For 10 crystals that contain silver, the table gives the minimum optical phonon frequency, mean nearest-neighbour distance and maximum zone-centre phonon frequency without LO shift. These are calculated values, obtained with PBEsol in SIESTA.

```
crystal                min. optical phonon at Γ (cm⁻¹)  mean nearest-neighbour distance (Å)  max. phonon at Γ, no LO shift (cm⁻¹)
AgHg2N (P4/mmm)                                  -68.7                                 2.24                                 568.7
Ag3PO4 (P-43n)                                    11.4                                 1.87                                 940.2
MgAg (Cmcm)                                       32.5                                 2.81                                 238.9
Ag3Sn (Pmmn)                                      65.7                                 2.92                                 174.0
MgScTlAg (F-43m)                                  88.3                                 2.97                                 243.5
MgZrTlAg (F-43m)                                  96.5                                 2.98                                 235.8
AlCuAg2 (P4/mmm)                                 101.8                                 2.75                                 275.1
ZnAgSb (half-Heusler)                            107.5                                 2.76                                 159.0
ScAg2Au (Heusler)                                122.2                                 2.83                                 212.8
AgMo3 (P4/mmm)                                   149.5                                 2.71                                 258.3
```

The mean nearest-neighbour distance spans a range from 1.87 Å for Ag3PO4 up to 2.98 Å for MgZrTlAg, which mark the smallest and largest values in the set. There is a general tendency for a larger mean nearest-neighbour distance to go with a lower maximum zone-centre phonon frequency without LO shift. Do not expect it to hold for every pair. There are exceptions, MgScTlAg among them. Its mean nearest-neighbour distance (2.97 Å) is larger than that of ZnAgSb (2.76 Å), while its maximum zone-centre phonon frequency without LO shift (243.5 cm⁻¹) is higher than that of ZnAgSb (159.0 cm⁻¹). There is also an exception in MgZrTlAg relative to Ag3Sn. Its mean nearest-neighbour distance of 2.98 Å is larger than the 2.92 Å of Ag3Sn, but its maximum zone-centre phonon frequency without LO shift of 235.8 cm⁻¹ is higher than Ag3Sn's 174.0 cm⁻¹.

In the phonon table, a negative frequency stands for an imaginary one. An imaginary frequency means the structure is not stable in this form.